We calculated the onset of strong absorption, refractive index at 193 nm and reflectance at 589 nm of 13 crystals of four elements. The calculations used r2SCAN (shifted to the evGW0@r2SCAN gap) and were run in VASP 6.6.1.

```
crystal      structure  onset of absorption above 10 per μm (eV)  refractive index at 193 nm  reflectance at 589 nm (%)
SrCaSn2O6       P4/mmm                                       5.9                       2.120                        8.8
LaScAl2O6        P-3m1                                       6.6                       2.285                        8.9
LaYAl2O6         P-3m1                                       6.5                       2.352                        8.9
Sr2ZrSnO6       P4/mmm                                       6.5                       2.381                        9.6
SrCaZr2O6       P4/mmm                                       6.4                       2.659                       10.4
Ba2ZrHfO6       P4/mmm                                       6.1                       2.672                       11.3
Ba2HfTiO6       P4/mmm                                       5.0                       1.941                       13.0
Mg2GaAgS4        I-42m                                       4.7                       2.579                       13.8
Mg2InAgS4        I-42m                                       4.2                       2.408                       14.2
ZrSnPb2O6       P4/mmm                                       4.3                       2.840                       17.6
AlGa4In3N8          Pm                                       3.3                       2.538                       19.6
AlGa4In3As8         Pm                                       2.6                       1.736                       31.6
Sc2In2As3F3         C2                                       1.9                       1.382                       35.2
```

The onset of strong absorption is highest for LaScAl2O6 (6.6 eV) and lowest for Sc2In2As3F3 (1.9 eV). In general, a higher reflectance at 589 nm goes with a lower onset of strong absorption. An exception to the trend: Sr2ZrSnO6 has a higher reflectance at 589 nm than SrCaSn2O6 (9.6 % against 8.8 %), but a higher onset of strong absorption (6.5 eV against 5.9 eV). The mean onset of strong absorption is 3.0 eV for the 4 crystals that contain indium, and 5.8 eV for the others.